This entry holds the density of states near the Fermi level, maximum shift of a host atom and outward shift of the neighbours of 7 zirconium vacancies, as calculated with r2SCAN in VASP.

```
crystal    crystal structure                                              defect  DOS within 0.4 eV of the Fermi level (states/eV per atom)  max. shift of a host atom (Å)  mean outward shift of neighbours (Å)
ZrP                rock salt                        Zr vacancy, cell of 31 atoms                                                       0.43                          0.051                                  -0.1
ZrMo2            cubic Laves                        Zr vacancy, cell of 23 atoms                                                       0.79                          0.018                                   0.0
Zr3Ti2Si3           P6_3/mcm                        Zr vacancy, cell of 31 atoms                                                       0.59                          0.051                                   0.0
Zr2CO                 P4/mmm  Zr vacancy (next to 4 C and 2 O), cell of 31 atoms                                                       0.31                          0.081                                   0.1
ZrN                rock salt                        Zr vacancy, cell of 31 atoms                                                       0.31                          0.071                                   0.1
ZrTi2N3               I4/mmm                        Zr vacancy, cell of 29 atoms                                                       0.33                          0.143                                   0.1
Zr6CN5                 P-3m1          Zr vacancy (site 3 of 3), cell of 35 atoms                                                       0.26                          0.105                                   0.1
```

Broadly, a larger maximum shift of a host atom comes with a larger outward shift of the neighbours in this table, although the pattern is not strict. The Zr vacancy in ZrP and the Zr vacancy in ZrMo2 go against this tendency. The Zr vacancy in ZrP has the larger maximum shift of a host atom (0.051 Å against 0.018 Å), yet its outward shift of the neighbours is smaller (-0.1 Å against 0.0 Å).